## Calculated mean nearest-neighbour distance, density of states near the Fermi level and work function in films with (0001) faces

Here 18 films with (0001) faces are listed with mean nearest-neighbour distance, density of states near the Fermi level and work function. These values were calculated in SIESTA 5.4.2 with LDA.

```
crystal          crystal structure                     film  mean nearest-neighbour distance (Å)  DOS within 0.2 eV of the Fermi level (states/eV per atom)  work function (eV)
Mg3Ni2O5(0001)                   –  11 Å, Ni at the surface                                2.019                                                      0.639               5.237
Ni3S2(0001)                    R32                    4.7 Å                                2.163                                                      1.303               5.505
Co(0001)                         –  10 Å, Co at the surface                                2.368                                                      0.989               5.005
Ni3Sn(0001)               P6_3/mmc                    4.2 Å                                2.437                                                      1.425               4.783
Co2Cu5(0001)                     –  14 Å, Co at the surface                                2.461                                                      0.778               5.278
Cu(0001)                         –  14 Å, Cu at the surface                                2.469                                                      0.311               5.121
Tc(0001)                         –   9 Å, Tc at the surface                                2.562                                                      0.757               4.628
ReTc(0001)                       –   9 Å, Re at the surface                                2.588                                                      0.765               5.005
In3Ni2(0001)                 P-3m1                   10.6 Å                                2.594                                                      0.452               4.238
Rh(0001)                       hcp                    6.5 Å                                2.628                                                      2.004               5.548
TcW(0001)                        –    9 Å, W at the surface                                2.686                                                      1.273               5.067
Ti3Sn(0001)                      –   7 Å, Sn at the surface                                2.809                                                      2.024               4.080
In3Ag3Au2(0001)                  –  10 Å, In at the surface                                2.880                                                      0.326               4.301
Al2Tl3(0001)                     –  14 Å, Al at the surface                                3.081                                                      0.434               4.102
Mg(0001)                      R-3m                   13.1 Å                                3.124                                                      0.419               3.395
Tl3Cd2(0001)                     –  14 Å, Cd at the surface                                3.172                                                      0.546               3.938
In2Tl3(0001)                     –  14 Å, In at the surface                                3.237                                                      0.394               3.903
Tl(0001)                         –  14 Å, Tl at the surface                                3.273                                                      0.365               3.687
```

At 5.548 eV, Rh(0001) has the largest work function in the table. At the other end stands Mg(0001), with 3.395 eV. Crystals with a larger work function mostly have a smaller mean nearest-neighbour distance. The rule has exceptions. The tendency fails for Rh(0001) and Co(0001). The work function is 5.548 eV for Rh(0001) and 5.005 eV for Co(0001). The mean nearest-neighbour distance is 2.628 Å for Rh(0001) and 2.368 Å for Co(0001), so that of Rh(0001) is larger. Another departure from the tendency involves TcW(0001) and Tc(0001). Of the two, TcW(0001) has the larger work function (5.067 eV versus 4.628 eV). Its mean nearest-neighbour distance is larger, however, with 2.686 Å versus 2.562 Å for Tc(0001). Averaged over the 4 crystals that contain thallium, the work function is 3.908 eV. Averaged over the others, it is 4.799 eV.